Films with (111) faces and their surface energy, work function and net spin moment per atom

For 8 films with (111) faces, we calculated the surface energy, work function and net spin moment per atom with PBEsol as implemented in SIESTA.

```
crystal,crystal structure,film,surface energy (J/m²),work function (eV),net moment per atom (μB)
CrAu3(111),Cu3Au type,9.3 Å,1.33,5.07,1.1
FePd3(111),Cu3Au type,6.6 Å,1.92,5.02,1.0
MnPt3(111),Cu3Au type,15.6 Å,2.24,5.19,1.1
GaFe3(111),Cu3Au type,8.3 Å,2.38,4.73,1.8
Co(111),fcc,18.0 Å,2.76,5.02,1.6
MnNi3(111),Cu3Au type,4.0 Å,2.79,4.64,1.4
FeNi3(111),Cu3Au type,6.0 Å,2.79,4.91,1.3
Fe3Ni(111),Cu3Au type,4.0 Å,2.83,4.67,2.2
```

There is a tendency for the surface energy to be higher where the net spin moment per atom is larger. GaFe3(111) and FeNi3(111) run against this tendency. GaFe3(111) has the larger net spin moment per atom of the two (1.8 μB against 1.3 μB), yet its surface energy is lower (2.38 J/m² against 2.79 J/m²). The largest net spin moment per atom in the table belongs to Fe3Ni(111), at 2.2 μB, and the smallest net spin moment per atom to FePd3(111), at 1.0 μB.